**Minimum direct gap and effective electron mass across a set of crystals of space group I-42d**

We calculated the minimum direct gap and effective electron mass of 11 crystals of space group I-42d with GLLB-SC, using GPAW 26.7.0. The results are shown in the table below. The atomic positions and cell shapes come from an earlier relaxation with r2SCAN. The mean atomic mass is given for reference. It follows from the formula and is not something the calculations produce.

| crystal | mean atomic mass (u) | minimum direct gap (eV) | electron mass (mₑ) |
|---|---|---|---|
| SnS2 | 60.94 | 3.578 | 0.42 |
| AlInP2 | 50.94 | 2.904 | 0.37 |
| LiGaTe2 | 82.97 | 2.883 | 0.54 |
| NaGaTe2 | 86.98 | 2.789 | 0.30 |
| AgGaS2 | 60.43 | 2.305 | 0.18 |
| AlInAs2 | 72.91 | 1.630 | 0.08 |
| MgGeAs2 | 61.69 | 1.612 | 0.11 |
| Ga2GeS | 61.03 | 1.439 | 0.08 |
| InAlSb2 | 96.33 | 1.209 | 0.06 |
| Si2GeC | 35.20 | 1.042 | 0.25 |
| GaAgTe2 | 108.20 | 0.805 | 0.06 |

Among these crystals, the minimum direct gap is largest for SnS2, where it reaches 3.578 eV. It is smallest for GaAgTe2, at 0.805 eV. The minimum direct gap and the effective electron mass tend to go together here. In most cases, a crystal whose minimum direct gap is larger also has an effective electron mass that is larger, although there can be exceptions. AlInAs2 does not follow this pattern. Its minimum direct gap of 1.630 eV is larger than the 1.042 eV of Si2GeC, yet its effective electron mass, 0.08 mₑ, is smaller than that of Si2GeC (0.25 mₑ). If we pick out the 3 crystals that contain germanium, their mean minimum direct gap comes to 1.364 eV. The others have a mean minimum direct gap of 2.263 eV.